### Calculated effective electron mass and minimum direct gap of crystals of space group R3m

The table below gives the effective electron mass and minimum direct gap of 16 crystals of space group R3m, as calculated with r2SCAN+rVV10 in VASP. Before these calculations, the structures were relaxed with PBE+D3(BJ).

```
crystal	electron mass (mₑ)	minimum direct gap (eV)
ScInTeSe2	0.43	1.55
InBi2SbSe6	0.17	0.46
Hf2BrN2Cl	0.90	2.81
GeSnP2	0.31	1.24
As4Te3S3	0.22	0.35
WS2	0.52	2.06
Cd2PI	0.10	0.41
GaBP2	0.31	1.49
Sb2Te2S	0.11	0.52
TaVMo2O11	0.87	1.55
MoS2	0.60	1.89
ScBiTeSe2	0.71	1.27
BiSb3S6	0.21	0.42
ScAsTeSe2	1.01	0.88
ZnSiN2	0.24	1.05
SiPbP2	0.31	1.31
```

The minimum direct gap is largest for Hf2BrN2Cl (2.81 eV) and smallest for As4Te3S3 (0.35 eV). The effective electron mass and the minimum direct gap broadly rise together: the crystals with a larger effective electron mass mostly have a larger minimum direct gap. Against this tendency, ScAsTeSe2 has a larger effective electron mass than ScInTeSe2 (1.01 mₑ against 0.43 mₑ) and still a smaller minimum direct gap (0.88 eV against 1.55 eV). For the 3 crystals that contain antimony, the mean minimum direct gap is 0.47 eV. For the remaining ones, it is 1.37 eV.